### Results for crystals of space group P4/mmm: elastic constant C12, elastic constant C13, Young's modulus and elastic constant C11

The following table covers 16 crystals of space group P4/mmm. It shows their calculated elastic constant C12, elastic constant C13, Young's modulus and elastic constant C11, obtained with MACE-MPA-0 in MACE.

| crystal | C12 (GPa) | C13 (GPa) | Young's modulus (GPa) | C11 (GPa) |
|---|---|---|---|---|
| HfCo2Ge | 126.67 | 132.7 | 111 | 165.92 |
| BaZr2PbO6 | 94.44 | 88.3 | 198 | 288.69 |
| La2Al8Ni | 34.99 | 35.7 | 120 | 144.49 |
| HgCdTe2 | 35.91 | 28.9 | 42 | 63.16 |
| NbW3C4 | 361.50 | 182.7 | 136 | 560.65 |
| TaCo2Ir | 236.32 | 208.8 | 375 | 462.63 |
| Ti2CuRu | 125.13 | 114.5 | 147 | 226.40 |
| Hf2ZnPd | 109.77 | 98.5 | 113 | 147.87 |
| FePd | 74.08 | 135.3 | 192 | 292.54 |
| LiTiCo6C2 | 105.55 | 111.5 | 202 | 361.80 |
| Co3Pt2Mo5 | 172.58 | 199.6 | 312 | 449.97 |
| SrFe2SnO6 | 137.95 | 123.0 | 178 | 230.42 |
| In3Ni9C | 112.49 | 122.0 | 178 | 247.67 |
| Sr2ZrRuO6 | 92.02 | 90.9 | 192 | 279.36 |
| LaHf2AgO6 | 88.75 | 127.8 | 200 | 309.52 |
| Ba2ZrHfO6 | 85.04 | 84.5 | 228 | 293.59 |

For most crystals here, the elastic constant C11 and the Young's modulus change in the same direction. A higher elastic constant C11 usually comes with a higher Young's modulus. NbW3C4 and BaZr2PbO6 go against this tendency. NbW3C4 has the higher elastic constant C11 of the two (560.65 GPa and 288.69 GPa), but its Young's modulus of 136 GPa is lower than that of BaZr2PbO6, which is 198 GPa.